**Computed values of mean nearest-neighbour distance, formation energy and density for crystals that contain tin**

The mean nearest-neighbour distance, formation energy and density of 13 crystals that contain tin were obtained from PET-MAD-S 1.6 calculations run in UPET, and the results are tabulated here. The mean atomic mass was taken from the formula and was not calculated.

```
crystal,structure,mean atomic mass (u),mean nearest-neighbour distance (Å),formation energy (eV/atom),density (g/cm³)
Si5Ge3SnC3,Pm,43,2.06,0.2960,4.340
BaSnF6,P2/m,46,2.15,-3.0108,4.734
Si2GeSn,P31m,62,2.43,0.0909,4.247
SiGe2Sn,Imm2,73,2.47,0.0723,4.847
Si7Ge2Sn7,P3m1,73,2.53,0.1665,4.573
MgSnAsP,R3m,62,2.55,-0.3103,3.901
Cs2SnBr3Cl3,R-3m,81,2.79,-1.6885,3.916
LiMgPdSn,F-43m,64,2.80,-0.6028,6.325
PdSn2Pb2,P2/c,152,2.85,-0.1506,9.612
CuAg5Sn2,Pm,105,2.87,0.0617,9.650
SiSnPb2Sb4,I-4,131,2.94,0.1801,7.759
GeSn4Te4Se,R3m,114,2.98,-0.2441,6.085
Sn3TeSe2,C2/c,107,2.99,-0.3604,6.084
```

The largest mean nearest-neighbour distance in the table, 2.99 Å, was found for Sn3TeSe2. The smallest, 2.06 Å, was found for Si5Ge3SnC3. Where the mean atomic mass was higher, the mean nearest-neighbour distance was usually larger too. One counterexample was PdSn2Pb2, whose mean atomic mass of 152 u was higher than that of Sn3TeSe2, at 107 u. Its mean nearest-neighbour distance, 2.85 Å, was nevertheless smaller than the 2.99 Å found for Sn3TeSe2.